The distance to the site's neighbours, maximum gap near the Fermi level and change in volume per atom of point defects in crystals that contain selenium

The table below lists the distance to the site's neighbours, maximum gap near the Fermi level and change in volume per atom of 13 point defects in crystals that contain selenium, all calculated with PBE in GPAW.

```json
[
  {"crystal": "GeSe2", "crystal structure": "Fdd2", "defect": "8.33% Sb", "mean distance to neighbours (Å)": 2.70, "max. gap near the Fermi level (eV)": 0.682, "change in volume (%)": 0.47},
  {"crystal": "Zn8SeS7", "crystal structure": "P3m1", "defect": "4.17% Li", "mean distance to neighbours (Å)": 2.41, "max. gap near the Fermi level (eV)": 1.736, "change in volume (%)": -0.01},
  {"crystal": "Ga2Se3", "crystal structure": "Cc", "defect": "8.33% Si", "mean distance to neighbours (Å)": 2.38, "max. gap near the Fermi level (eV)": 0.903, "change in volume (%)": 0.93},
  {"crystal": "ScSnSe2I", "crystal structure": "I-4m2", "defect": "Al-doped, cell of 25 atoms", "mean distance to neighbours (Å)": 2.78, "max. gap near the Fermi level (eV)": 0.625, "change in volume (%)": -3.63},
  {"crystal": "GeSnTeSe", "crystal structure": "R3m", "defect": "Sb-doped, cell of 28 atoms", "mean distance to neighbours (Å)": 2.80, "max. gap near the Fermi level (eV)": 0.408, "change in volume (%)": -1.86},
  {"crystal": "Al4Te2SeS", "crystal structure": "Pm", "defect": "12.5% Sn, +0.5% biaxial strain in the (100) plane", "mean distance to neighbours (Å)": 2.71, "max. gap near the Fermi level (eV)": 0.637, "change in volume (%)": 3.79},
  {"crystal": "ZnBeSe2", "crystal structure": "I-42d", "defect": "Au-doped, cell of 32 atoms", "mean distance to neighbours (Å)": 2.59, "max. gap near the Fermi level (eV)": 1.903, "change in volume (%)": 0.72},
  {"crystal": "MgPb2SeS2", "crystal structure": "Immm", "defect": "Sb-doped, cell of 30 atoms", "mean distance to neighbours (Å)": 2.83, "max. gap near the Fermi level (eV)": 0.333, "change in volume (%)": 1.42},
  {"crystal": "Sn2SeS3", "crystal structure": "Ima2", "defect": "As-doped, cell of 24 atoms", "mean distance to neighbours (Å)": 2.76, "max. gap near the Fermi level (eV)": 0.287, "change in volume (%)": -0.53},
  {"crystal": "Cd4TeSe2S", "crystal structure": "Pmm2", "defect": "12.5% P", "mean distance to neighbours (Å)": 2.52, "max. gap near the Fermi level (eV)": 0.394, "change in volume (%)": -0.94},
  {"crystal": "ZnCdSeS", "crystal structure": "R3m", "defect": "14.3% P", "mean distance to neighbours (Å)": 2.38, "max. gap near the Fermi level (eV)": 0.774, "change in volume (%)": -0.45},
  {"crystal": "ZnSe", "crystal structure": "wurtzite", "defect": "8.33% Al, +2% biaxial strain in the (0001) plane", "mean distance to neighbours (Å)": 2.47, "max. gap near the Fermi level (eV)": 1.061, "change in volume (%)": 0.52},
  {"crystal": "Mg6Te5Se", "crystal structure": "P3m1", "defect": "20% Bi", "mean distance to neighbours (Å)": 2.96, "max. gap near the Fermi level (eV)": 0.232, "change in volume (%)": 1.14}
]
```

The largest maximum gap near the Fermi level in the table belongs to Au-doped ZnBeSe2 (1.903 eV), while Mg6Te5Se with 20% Bi has the smallest (0.232 eV). A larger maximum gap near the Fermi level usually goes together with a smaller distance to the site's neighbours in this table. Not every pair follows this rule. With 1.903 eV against 0.774 eV, Au-doped ZnBeSe2 has a larger maximum gap near the Fermi level than ZnCdSeS with 14.3% P, but its distance to the site's neighbours is larger: 2.59 Å compared with 2.38 Å. Likewise, Al4Te2SeS with 12.5% Sn has a larger maximum gap near the Fermi level than Cd4TeSe2S with 12.5% P (0.637 eV and 0.394 eV, respectively), and yet its distance to the site's neighbours is larger, with 2.71 Å compared with 2.52 Å.